**Computed values: minimum optical phonon frequency and elastic constant C11 of crystals with the cubic perovskite structure**

The table covers 9 crystals with the cubic perovskite structure. Its columns give the minimum optical phonon frequency and elastic constant C11, computed with PBE in Quantum ESPRESSO 7.5.

```json
[
  {"crystal": "TiGeO3", "min. optical phonon at Γ (cm⁻¹)": -238.7, "C11 (GPa)": 307},
  {"crystal": "KNbO3", "min. optical phonon at Γ (cm⁻¹)": -231.8, "C11 (GPa)": 381},
  {"crystal": "LiPbI3", "min. optical phonon at Γ (cm⁻¹)": -149.0, "C11 (GPa)": 37},
  {"crystal": "SrPbO3", "min. optical phonon at Γ (cm⁻¹)": -111.9, "C11 (GPa)": 213},
  {"crystal": "CsHgCl3", "min. optical phonon at Γ (cm⁻¹)": 35.1, "C11 (GPa)": 44},
  {"crystal": "SrNbO3", "min. optical phonon at Γ (cm⁻¹)": 84.9, "C11 (GPa)": 346},
  {"crystal": "KZnF3", "min. optical phonon at Γ (cm⁻¹)": 115.4, "C11 (GPa)": 119},
  {"crystal": "BaTaO3", "min. optical phonon at Γ (cm⁻¹)": 115.7, "C11 (GPa)": 347},
  {"crystal": "KMgH3", "min. optical phonon at Γ (cm⁻¹)": 183.6, "C11 (GPa)": 67}
]
```

The highest minimum optical phonon frequency belongs to KMgH3, with 183.6 cm⁻¹. The lowest minimum optical phonon frequency belongs to TiGeO3, with −238.7 cm⁻¹. Sorting by elastic constant C11 does not sort by minimum optical phonon frequency. In this set they seem unrelated.

Read the minus signs with care. A negative entry here is an imaginary frequency, and it tells us that the structure is unstable as it stands.